For 6 crystals of three elements, the Poisson's ratio, volume per atom and Young's modulus were calculated with r2SCAN+D3(BJ) in VASP 6.6.1. The values are collected in the following table.

| crystal | structure | Poisson's ratio | volume per atom (Å³) | Young's modulus (GPa) |
|---|---|---|---|---|
| ZrSeS | P2/m | 0.2213 | 24.194 | 60.21 |
| Sb2TeSe2 | C2/m | 0.2358 | 29.068 | 49.63 |
| Ga2TeSe | R3m | 0.2424 | 27.535 | 41.08 |
| Al4SbAs3 | P-43m | 0.2585 | 24.120 | 104.57 |
| Si2Te3S | P1 | 0.2878 | 33.019 | 15.95 |
| Mg4Te3Se | Pmm2 | 0.3446 | 31.106 | 39.06 |

The Young's modulus and the volume per atom tend to move in opposite directions: where the Young's modulus is higher, the volume per atom is mostly smaller. Sb2TeSe2 and Ga2TeSe run against this tendency. Sb2TeSe2 has the higher Young's modulus of the two (49.63 GPa and 41.08 GPa), while its volume per atom is larger (29.068 Å³ and 27.535 Å³). With 33.019 Å³, the volume per atom of Si2Te3S is the largest in the table. That of Al4SbAs3, 24.120 Å³, is the smallest.